Computed density of states near the Fermi level and defect formation energy for oxygen interstitials in crystals that contain nitrogen

Calculations with r2SCAN in VASP have now been completed for 7 oxygen interstitials in crystals that contain nitrogen, and the table presents the resulting density of states near the Fermi level and defect formation energy.

\begin{tabular}{lrrrr}
\hline
crystal & crystal structure & defect & DOS within 0.4 eV of the Fermi level (states/eV per atom) & defect formation energy (eV) \\
\hline
TaNbCN & P3m1 & O interstitial, cell of 37 atoms & 0.443 & -0.1 \\
Ta6CN2 & P312 & O interstitial, cell of 28 atoms & 0.327 & -1.6 \\
ZrNbCN & P4/mmm & O interstitial, cell of 33 atoms & 0.341 & 0.7 \\
TaNbN & P31m & O interstitial, cell of 28 atoms & 0.386 & -1.6 \\
Nb4WCN4 & P3m1 & O interstitial, cell of 41 atoms & 0.212 & 2.4 \\
TiN & rock salt & O interstitial, cell of 33 atoms & 0.416 & 2.2 \\
NbN & WC type & O interstitial, cell of 37 atoms & 0.079 & 0.2 \\
\hline
\end{tabular}

Taking separately the 3 crystals that contain tantalum, one obtains a mean defect formation energy of -1.1 eV. The other crystals give a mean of 1.4 eV. For these crystals, defect formation energy and density of states near the Fermi level appear to vary independently of each other.

Each defect is taken to be neutral, and its energy refers to exchange of atoms with the pure elements.